The 13 films with (110) faces in this table are compared by maximum atomic spin moment and density of states near the Fermi level. The calculations used r2SCAN and were run in VASP. Structural relaxation preceded the calculations and was done with PBEsol.

| crystal | crystal structure | film | max. spin moment of an atom (μB) | DOS within 0.2 eV of the Fermi level (states/eV per atom) |
|---|---|---|---|---|
| EuS(110) | rock salt | 12.1 Å | 6.58 | 1.1 |
| MnFe2NiPt2(110) | P4/mmm | 3.8 Å | 4.18 | 0.7 |
| MnRh2Ge(110) | Heusler | 4.3 Å | 4.11 | 0.5 |
| Mn2CoPd(110) | P4/mmm | 4.1 Å | 3.90 | 0.6 |
| Mn2CoGe(110) | F-43m | 6.0 Å | 3.74 | 0.5 |
| FeRu2Sn(110) | Heusler | 4.3 Å | 3.07 | 1.0 |
| FeCo(110) | – | 10 Å, Co at the surface | 3.07 | 0.4 |
| TiCrN2(110) | P4/mmm | 4.2 Å | 2.85 | 0.4 |
| GaFe3(110) | Fm-3m | 4.0 Å | 2.85 | 0.7 |
| AlCo2Cu2(110) | Imm2 | 4.1 Å | 1.95 | 0.5 |
| AlCoCu(110) | half-Heusler | 5.8 Å | 1.79 | 0.5 |
| ZrGaCo2(110) | Heusler | 8.5 Å | 0.93 | 0.5 |
| Ni(110) | fcc | 3.7 Å | 0.84 | 1.3 |

Of the crystals listed, EuS(110) has the largest maximum atomic spin moment, 6.58 μB, and Ni(110) has the smallest, 0.84 μB. Here the density of states near the Fermi level and the maximum atomic spin moment do not vary together in any recognizable way.